Computed values of densities of states near the Fermi level across crystals of space group R-3m

Calculations with PBEsol in GPAW were carried out for 14 crystals of space group R-3m. The table gives the resulting densities of states near the Fermi level. The mean atomic mass is obtained from the composition and does not depend on the calculations.

| crystal | DOS within 0.2 eV of the Fermi level (states/eV per atom) | mean atomic mass (u) |
|---|---|---|
| InAu3O2 | 0.041 | 123 |
| BePbS2 | 0.090 | 70 |
| Ag4AsCl | 0.202 | 90 |
| Li3In2 | 0.208 | 50 |
| Zn2SeS | 0.223 | 60 |
| Cd2SeS | 0.231 | 84 |
| TiPdSi4 | 0.304 | 44 |
| BeAu | 0.319 | 103 |
| Al2PCl | 0.420 | 30 |
| Hg2AsI | 0.432 | 151 |
| Hg2SeS | 0.463 | 128 |
| AlNi2Cu4Pt | 0.511 | 74 |
| InSb | 0.554 | 118 |
| Mn2GaTlNi4 | 0.636 | 77 |

Of the crystals in the table, Mn2GaTlNi4 has the highest density of states near the Fermi level at 0.636 states/eV per atom, and InAu3O2 the lowest at 0.041 states/eV per atom. No clear relation between the mean atomic mass and the density of states near the Fermi level can be seen in this table. Descending one group of the periodic table gives the series Zn2SeS 0.223 states/eV per atom, Cd2SeS 0.231 states/eV per atom, Hg2SeS 0.463 states/eV per atom. The density of states near the Fermi level increases steadily along it.